Calculated change in volume per atom and distance to the site's neighbours of point defects in crystals that contain tellurium

Calculations with PET-OMAD-S in UPET 0.3.1 gave the change in volume per atom and distance to the site's neighbours of the 16 point defects in crystals that contain tellurium in this table.

| crystal | crystal structure | defect | change in volume (%) | mean distance to neighbours (Å) |
|---|---|---|---|---|
| SnPbTeS | R3m | Ag-doped, cell of 28 atoms | -2.07 | 2.920 |
| SnPb3Te3Se | P4/mmm | P-doped, cell of 32 atoms | -0.99 | 2.969 |
| PdPtTe4 | P-3m1 | S-doped, cell of 24 atoms | -1.23 | 2.480 |
| ZnTe | zinc blende | B-doped, cell of 32 atoms | -2.26 | 2.332 |
| MgZn2Te3 | Cm | 16.7% Al | -0.49 | 2.638 |
| WTeO6 | R-3 | Mo-doped, +1% biaxial strain in the (0001) plane, cell of 32 atoms | -0.03 | 1.902 |
| Ge4Sn2Te3Se3 | Cm | Bi-doped, cell of 36 atoms | 0.31 | 3.041 |
| ZrSn3Te8 | R-3m | 6.25% As | -1.78 | 2.751 |
| PbTe | NiAs type | Cl-doped, cell of 32 atoms | -0.54 | 3.267 |
| CdTe | P3_121 | Cl-doped, cell of 24 atoms | -0.58 | 2.885 |
| AlGaAg2Te4 | I-4 | Zn-doped, cell of 32 atoms | -0.38 | 2.618 |
| Cd6TeSeS4 | P3m1 | Ga-doped, cell of 36 atoms | -0.57 | 2.346 |
| RhTe2 | Pa-3 | P-doped, cell of 24 atoms | -2.19 | 2.511 |
| Pb8Te7Se | C2/m | 6.25% Sb | -0.69 | 3.096 |
| ZnHg2Te3 | Imm2 | Al-doped, cell of 30 atoms | 0.70 | 2.651 |
| ZnCdTe2 | R3m | Ag-doped, cell of 28 atoms | 0.57 | 2.757 |

Sorting by change in volume per atom does not sort the crystals by distance to the site's neighbours in any clear way. At 0.70 %, the change in volume per atom of Al-doped ZnHg2Te3 is the largest. At -2.26 %, that of B-doped ZnTe is the smallest.